Computed values: Grüneisen parameter and bulk modulus of crystals that contain aluminium

This table holds calculated Grüneisen parameter and bulk modulus for 11 crystals that contain aluminium. The method was PET-OMAD-S, run in UPET.

| crystal | Grüneisen parameter at 300 K | bulk modulus (GPa) |
|---|---|---|
| TiAl3N4 (Pm-3m) | 2.640 | 257.63 |
| Al3GaSb4 (Pm) | 0.472 | 50.18 |
| Al3GaO6 (R3) | 1.385 | 230.97 |
| Al2CuAgS4 (I-4) | 0.753 | 79.91 |
| Al4Sb3P (P-43m) | 0.463 | 57.38 |
| AlB2N3 (Cmc2_1) | 0.744 | 289.80 |
| TiAl (P-3m1) | -0.038 | 90.96 |
| AlGaInSb3 (Imm2) | 0.418 | 45.77 |
| ScAlAg2 (Heusler) | 2.156 | 97.12 |
| Ga3AlAs4 (P-43m) | 0.651 | 64.30 |
| AlGaO3 (R3c) | 1.387 | 223.96 |

Crystals with a higher bulk modulus tend to have a larger Grüneisen parameter as well. The rule is not strict. Compare AlB2N3 and ScAlAg2. AlB2N3 has the higher bulk modulus, 289.80 GPa against 97.12 GPa. But its Grüneisen parameter, 0.744, is smaller than the 2.156 of ScAlAg2.